The table below lists the transverse speed of sound, bulk modulus, Fermi velocity and shear modulus of 7 crystals that contain cobalt. All values were calculated with PBEsol using GPAW.

<table>
<tr><th>crystal</th><th>structure</th><th>transverse speed of sound (km/s)</th><th>bulk modulus (GPa)</th><th>mean Fermi velocity (×10⁵ m/s)</th><th>shear modulus (GPa)</th></tr>
<tr><td>Co2P</td><td>antifluorite</td><td>3.97</td><td>248.24</td><td>4.743</td><td>116.6</td></tr>
<tr><td>MnCo2Ge</td><td>Heusler</td><td>3.40</td><td>228.65</td><td>5.074</td><td>103.3</td></tr>
<tr><td>NbAlCoRu</td><td>P4mm</td><td>3.06</td><td>216.33</td><td>2.908</td><td>79.7</td></tr>
<tr><td>Co3Ir</td><td>Cu3Au type</td><td>3.35</td><td>209.08</td><td>2.939</td><td>152.7</td></tr>
<tr><td>HfInFeCo</td><td>F-43m</td><td>2.95</td><td>183.85</td><td>2.214</td><td>101.2</td></tr>
<tr><td>CoAg</td><td>P4/nmm</td><td>2.33</td><td>150.18</td><td>3.854</td><td>55.0</td></tr>
<tr><td>LiGa2Co</td><td>Heusler</td><td>2.92</td><td>119.68</td><td>5.640</td><td>59.1</td></tr>
</table>

No clear connection between the Fermi velocity and the transverse speed of sound can be seen among the crystals listed. Among the crystals in the table, LiGa2Co has the highest Fermi velocity (5.640 ×10⁵ m/s), and HfInFeCo has the lowest Fermi velocity (2.214 ×10⁵ m/s).